### Data on band gap and formation energy for crystals of space group P31m

Values of band gap and formation energy are given for 9 crystals of space group P31m. All were calculated with PBEsol in GPAW 26.7.0. As a rule, PBEsol gives band gaps smaller than those measured.

```
crystal      band gap (eV)  formation energy (eV/atom)
In6SbAs5              0.00                       −0.17
PdBi2                 0.00                       −0.23
AlIn5N6               0.25                       −0.23
Ga5InAs6              0.17                       −0.28
Sn3TeSe5              0.21                       −0.30
Pt3TeSe5              0.00                       −0.40
Rb4Au6S5              2.15                       −0.60
Cd3SeS2               0.81                       −0.61
Na2Cu3AgCl6           0.80                       −0.84
```

Where the formation energy is higher, the band gap is mostly smaller. Against the trend, AlIn5N6, although its formation energy (−0.23 eV/atom) is higher than that of Pt3TeSe5 (−0.40 eV/atom), has a band gap of 0.25 eV, which is larger than the 0.00 eV of Pt3TeSe5.